## Formation energy and minimum optical phonon frequency of crystals of space group P6_3mc

Formation energy and minimum optical phonon frequency were calculated for 9 crystals of space group P6_3mc with MACE-MPA-0 in MACE 0.3.16 and are collected below.

```
crystal   formation energy (eV/atom)  min. optical phonon at Γ (cm⁻¹)
GaPb3PO7                     −1.7314                           −165.2
Sr3GaPO7                     −2.7102                           −157.2
CaMnS3                       −0.9963                           −117.5
SrSnSe3                      −0.8617                            −68.7
MgAg6O4                      −0.4621                            −59.7
HgZnTe2                      −0.3237                             22.0
AlTlCO                       −0.2367                             35.0
MgScPtSi                     −0.7630                             77.5
TiMoSiC                      −0.5345                             78.9
```

The highest formation energy belongs to AlTlCO (−0.2367 eV/atom) and the lowest to Sr3GaPO7 (−2.7102 eV/atom). Where the formation energy is higher, the minimum optical phonon frequency is mostly higher too. MgAg6O4 and MgScPtSi go against the trend. Formation energy: −0.4621 eV/atom and −0.7630 eV/atom. Minimum optical phonon frequency: −59.7 cm⁻¹ and 77.5 cm⁻¹, so the minimum optical phonon frequency of MgAg6O4 is lower. One more deviation concerns HgZnTe2 and TiMoSiC. Of the two, HgZnTe2 has the higher formation energy, −0.3237 eV/atom to −0.5345 eV/atom. Its minimum optical phonon frequency (22.0 cm⁻¹) is nevertheless lower than that of TiMoSiC (78.9 cm⁻¹). Where the phonon table shows a negative frequency, the frequency is imaginary, and the structure is not stable in the form listed.